The entries in the table are the formation energy, volume per atom and maximum atomic spin moment of 20 crystals that contain calcium, computed with PBE+U in VASP. The column with the mean atomic mass is taken from the formula of each crystal rather than computed.

| crystal | formation energy (eV/atom) | mean atomic mass (u) | volume per atom (Å³) | max. spin moment of an atom (μB) |
|---|---|---|---|---|
| Sr8CaEuSi6 (I4/m) | −0.411 | 66.3 | 31.73 | 6.76 |
| Ca2CoTe3O9 (P-1) | −2.046 | 44.4 | 16.25 | 2.72 |
| Ba3CaCr4O12 (P1) | −2.526 | 42.6 | 12.32 | 2.14 |
| Ba2CaMn3O9 (Cmm2) | −2.399 | 41.6 | 12.61 | 3.24 |
| Ca3TaNiO7 (I4mm) | −2.860 | 39.3 | 12.79 | 1.42 |
| CaNb2Ni2O7 (I4/mmm) | −2.326 | 37.9 | 12.59 | 1.01 |
| CaLaV3O7 (P2_1) | −2.860 | 37.0 | 14.62 | 1.91 |
| CaYCo4O7 (C2) | −2.079 | 36.7 | 12.91 | 2.77 |
| Ca3FeRhO6 (R-3c) | −2.494 | 34.1 | 12.15 | 4.19 |
| Ca4Cr6WO16 (C2) | −2.385 | 33.8 | 16.85 | 2.87 |
| Ca2Mn2CuO5 (Cmmm) | −2.188 | 33.4 | 13.01 | 4.38 |
| Ca2YCr3O8 (P4/mmm) | −2.798 | 32.4 | 12.44 | 2.84 |
| Ca4Ni6MoO16 (Fmm2) | −1.755 | 32.0 | 16.74 | 2.06 |
| CaCo2O4 (Pnma) | −1.913 | 31.7 | 9.57 | 0.00 |
| CaMn5O8 (C2) | −2.234 | 31.6 | 12.38 | 4.57 |
| CaV2GeO6 (Cc) | −2.574 | 31.1 | 12.59 | 1.96 |
| CaMn2Fe2O8 (C2/m) | −1.965 | 30.0 | 10.72 | 4.27 |
| Ca2Al2FeO6 (P1) | −2.877 | 26.0 | 12.94 | 3.62 |
| CaCr2Si2O8 (P-3c1) | −2.778 | 25.2 | 14.11 | 2.88 |
| CaCoBO4 (Ccc2) | −2.515 | 24.8 | 13.78 | 2.94 |

The volume per atom does not follow the mean atomic mass in any recognisable way here. The volume per atom ranges from 9.57 Å³ for CaCo2O4 to 31.73 Å³ for Sr8CaEuSi6. Not all of these crystals are necessarily possible to make, and calculations like these do not settle the matter. Some of them exist only on paper.